### Results for crystals with the cubic Laves structure: lattice parameter a and density

This table holds calculated lattice parameter a and density for 10 crystals with the cubic Laves structure. The calculations were done in VASP at the r2SCAN level. One column, the mean atomic mass, comes from the formula rather than from the calculations.

```
crystal	a (Å)	mean atomic mass (u)	density (g/cm³)
TiCo2	6.65	55.24	7.50
Cu2Pt	6.72	107.39	14.11
TaSi2	6.90	79.04	9.60
MgCu2	6.96	50.47	5.96
WS2	7.06	82.65	9.37
Mo2Br	7.61	90.60	8.19
In2B	8.28	80.15	5.64
InSe2	8.46	90.92	6.00
Sb2P	8.54	91.50	5.86
CsAl2	8.92	62.29	3.50
```

If one sorts the crystals by lattice parameter a, the density mostly moves the other way: a larger lattice parameter a tends to come with a lower density. One exception is TaSi2. Its lattice parameter a is larger than that of TiCo2 (6.90 Å against 6.65 Å), and still its density, at 9.60 g/cm³, is higher than that of TiCo2, at 7.50 g/cm³. The largest lattice parameter a in the table belongs to CsAl2, at 8.92 Å. The smallest belongs to TiCo2, at 6.65 Å. TiCo2 and Cu2Pt have nearly the same lattice parameter a (6.65 Å and 6.72 Å) but clearly different density (7.50 g/cm³ and 14.11 g/cm³).